Table 1 lists the mean nearest-neighbour distance and density of states near the Fermi level of 13 films with (10-10) faces. I calculated all values with LDA in the unnamed code.

| crystal | crystal structure | film | mean nearest-neighbour distance (Å) | DOS within 0.2 eV of the Fermi level (states/eV per atom) |
|---|---|---|---|---|
| BaMg2(10-10) | P6_3/mmc | 11.2 Å | 3.248 | 0.95 |
| Ti4Nb(10-10) | – | 13 Å, Nb at the surface | 2.664 | 1.41 |
| Ti(10-10) | – | 13 Å, Ti at the surface | 2.627 | 1.28 |
| WMo2(10-10) | CdI2 type | 11.5 Å | 2.594 | 0.69 |
| CoRe3(10-10) | P6_3/mmc | 13.8 Å | 2.590 | 0.93 |
| CoRe2Mo(10-10) | – | 9 Å, Mo at the surface | 2.576 | 1.18 |
| Pd2Si(10-10) | P-62m | 16.7 Å | 2.405 | 0.22 |
| MnNiS2(10-10) | R-3m | 4.8 Å | 2.137 | 0.72 |
| Nb2CN(10-10) | R-3m | 3.6 Å | 2.048 | 0.52 |
| Cd3CuO4(10-10) | – | 12 Å, Cu at the surface | 2.024 | 0.37 |
| Ta3Ru2N5(10-10) | – | 7 Å, Ru at the surface | 2.020 | 0.42 |
| Ta3V2N5(10-10) | – | 7 Å, V at the surface | 2.010 | 0.59 |
| YTaC2(10-10) | R-3m | 3.8 Å | 1.946 | 0.69 |

- I observe a general tendency for the density of states near the Fermi level to be higher in crystals whose mean nearest-neighbour distance is larger, with some exceptions.
- The trend breaks down for Pd2Si(10-10) relative to YTaC2(10-10). Its mean nearest-neighbour distance is larger, at 2.405 Å against 1.946 Å, but its density of states near the Fermi level is lower, at 0.22 states/eV per atom against 0.69 states/eV per atom.
- With mean nearest-neighbour distances of 2.627 Å and 2.594 Å, Ti(10-10) and WMo2(10-10) are almost alike in this respect. Their densities of states near the Fermi level, however, are distinctly different: 1.28 states/eV per atom and 0.69 states/eV per atom.